Listed below are 9 point defects in crystals that contain oxygen together with their gap between filled and empty levels and change in volume per atom. The values come from HISS+SOC calculations performed in the unnamed code.

| crystal | crystal structure | defect | gap between filled and empty levels (eV) | change in volume (%) |
|---|---|---|---|---|
| ZnAl2O4 | spinel | 25% Se | 4.1 | 3.750 |
| Bi2SeO2 | I4/mmm | 20% Te | 1.0 | 2.111 |
| BaMg2P2O8 | R-3 | 25% As | 7.9 | 2.080 |
| Bi2TeO2 | I4/mmm | 25% Sb | 0.4 | 1.633 |
| La2Zn2SbAsO2 | P4mm | Cd-doped, cell of 32 atoms | 1.0 | 1.080 |
| Ta2O5 | Cmmm | 8.33% Bi | 4.4 | 0.938 |
| LaAsO4 | I4_1/a | P-doped, cell of 60 atoms | 7.5 | -0.662 |
| BaTiO3 | R3m | Mg-doped, cell of 45 atoms | 4.8 | -1.014 |
| MgBi2O6 | P4_2/mnm | 25% As | 2.4 | -6.762 |

Among the crystals listed, BaMg2P2O8 with 25% As has the largest gap between filled and empty levels, at 7.9 eV, while Bi2TeO2 with 25% Sb has the smallest, at 0.4 eV. The change in volume per atom and the gap between filled and empty levels appear to be unrelated for the crystals considered here. For Bi2SeO2 with 20% Te the change in volume per atom is 2.111 % and the gap between filled and empty levels 1.0 eV. For BaMg2P2O8 with 25% As the values are 2.080 % and 7.9 eV, so only the gap between filled and empty levels differs appreciably. A mean gap between filled and empty levels of 1.3 eV is found for the 3 crystals that contain bismuth, against 5.0 eV for all other entries.